For 16 crystals that contain thallium, we calculated the density, formation energy and mean nearest-neighbour distance with r2SCAN, using VASP 6.6.1. The results are collected in the following table. The mean atomic mass is taken from the formula of each crystal rather than from the calculations.

```
crystal    structure  density (g/cm³)  mean atomic mass (u)  formation energy (eV/atom)  mean nearest-neighbour distance (Å)
KTiTlF6         P3m1             4.89                  45.0                       -3.27                                 2.10
TlCu7O4         C2/m             6.80                  59.4                       -0.52                                 1.90
Tl2SnF6        Fm-3m             6.58                  71.3                       -2.43                                 2.22
Na2Tl         P6/mmm             5.13                  83.5                       -0.10                                 3.14
Tl3SeO4F      I4/mcm             7.64                  86.1                       -1.14                                 2.16
TlCu4Se3      P4/mmm             7.43                  86.9                       -0.25                                 2.56
Tl2CdCl4      I4/mmm             5.18                  94.7                       -1.24                                 2.73
InTlS2          R-3m             6.56                  95.8                       -0.70                                 2.80
Ba2TlPCl2      P-6m2             4.61                  96.8                       -1.61                                 3.21
LiTl       CsCl type             8.55                 105.7                       -0.25                                 2.99
TlCuSe2        I-42d             6.88                 106.5                       -0.30                                 2.49
NaTlTe2        I-4m2             6.23                 120.6                       -0.37                                 3.20
TlCuTe2        I-42d             6.91                 130.8                       -0.18                                 2.66
ZrTl          P4/nmm            10.31                 147.8                        0.02                                 3.03
TlSb2         P6/mmm             8.54                 149.3                        0.11                                 3.22
Tl3Au          Pm-3n            12.46                 202.5                        0.06                                 3.09
```

In most cases, the crystal with the higher mean atomic mass also has the larger mean nearest-neighbour distance. TlCuSe2 and Na2Tl go against this tendency. With a mean atomic mass of 106.5 u, TlCuSe2 is above Na2Tl (83.5 u), while the mean nearest-neighbour distance of TlCuSe2, 2.49 Å, is smaller than that of Na2Tl, 3.14 Å. Likewise, TlCuTe2 does not follow the tendency when set beside Ba2TlPCl2. Its mean atomic mass (130.8 u) is higher than that of Ba2TlPCl2 (96.8 u), while its mean nearest-neighbour distance (2.66 Å) is smaller than that of Ba2TlPCl2 (3.21 Å).